The following table collects bulk modulus and shear modulus for 18 crystals of space group Cc. These are calculated values, obtained with PET-OMAD-S using UPET. The mean atomic mass in the table is not a result of the calculations. It follows directly from the formula.

```
crystal      mean atomic mass (u)  bulk modulus (GPa)  shear modulus (GPa)
In2S3                          65               21.40                   12
Ag2HgSnTe3S                   119               43.55                   12
AgHgPS3                        73               36.69                   16
Sr2Hf2Pb2Bi                   165               44.63                   16
ZnCd3HgSe5                    100               53.56                   17
AlGaTeS2                       58               28.18                   20
Zn4Te3S                        85               53.21                   25
GaCuSeS                        61               74.46                   30
CuGe2As3                       72               68.14                   31
Mg2VInO6                       31              100.77                   33
Al2GaAs3                       58               65.99                   37
Pd4Ge2SnPb                    112              115.86                   37
YScAlN3                        34              145.41                   52
PdPt3Si2Ge2                   112              166.61                   59
SiGeSnN4                       39              181.21                   72
HfSiGeN4                       48              178.01                   78
AlGaInN3                       42              167.54                   86
Si3Ge3N8                       30              195.13                  106
```

The bulk modulus ranges from 21.40 GPa for In2S3 to 195.13 GPa for Si3Ge3N8. Crystals with a higher bulk modulus tend to have a higher shear modulus as well. We should not read too much into this tendency. For Sr2Hf2Pb2Bi the bulk modulus is 44.63 GPa and for AlGaTeS2 it is 28.18 GPa, so Sr2Hf2Pb2Bi has the higher bulk modulus. Its shear modulus, however, is lower, at 16 GPa against 20 GPa. A further exception is GaCuSeS compared with Al2GaAs3: its bulk modulus is higher (74.46 GPa against 65.99 GPa), yet its shear modulus is lower (30 GPa against 37 GPa). On average, the bulk modulus is 180.24 GPa for the 4 crystals that contain silicon and 72.81 GPa for the rest.